# Density and elastic constant C33 for crystals that contain vanadium

This page collects calculated density and elastic constant C33 for 13 crystals that contain vanadium. The calculations used PET-OMat-S as implemented in UPET 0.3.1. Mean atomic masses come directly from the formulas, not from the calculations.

| crystal | structure | mean atomic mass (u) | density (g/cm³) | C33 (GPa) |
|---|---|---|---|---|
| MgVP2 | P6_3/mmc | 34 | 3.536 | 153.39 |
| VInGeC | R3m | 63 | 5.337 | 116.83 |
| TaVMoC2 | R3m | 70 | 10.112 | 423.62 |
| ScVHg | I4mm | 99 | 8.560 | 98.04 |
| VTlSnC | P3m1 | 97 | 7.580 | 118.59 |
| MgVAs2 | P6_3/mmc | 56 | 5.188 | 155.88 |
| VGe2B | R3m | 52 | 6.054 | 135.79 |
| VAlC2 | R-3m | 25 | 4.564 | 445.99 |
| ZrV2H4 | I4_1/a | 28 | 5.578 | 242.83 |
| MgVN2 | P6_3/mmc | 26 | 4.643 | 488.60 |
| VCo2N3 | P-3m1 | 35 | 7.027 | 343.23 |
| VCrN2 | P6_3/mmc | 33 | 6.473 | 846.97 |
| VInC2 | R3m | 47 | 5.582 | 205.65 |

- Of all entries, VCrN2 reaches the highest elastic constant C33 with 846.97 GPa, while ScVHg stays at 98.04 GPa, the lowest value listed.
- The elastic constant C33 and the mean atomic mass tend to move in opposite directions: where the elastic constant C33 is higher, the mean atomic mass is usually lower.
- An exception appears with TaVMoC2, whose elastic constant C33 of 423.62 GPa exceeds that of MgVP2 (153.39 GPa). Its mean atomic mass, 70 u, is nevertheless higher than that of MgVP2, 34 u.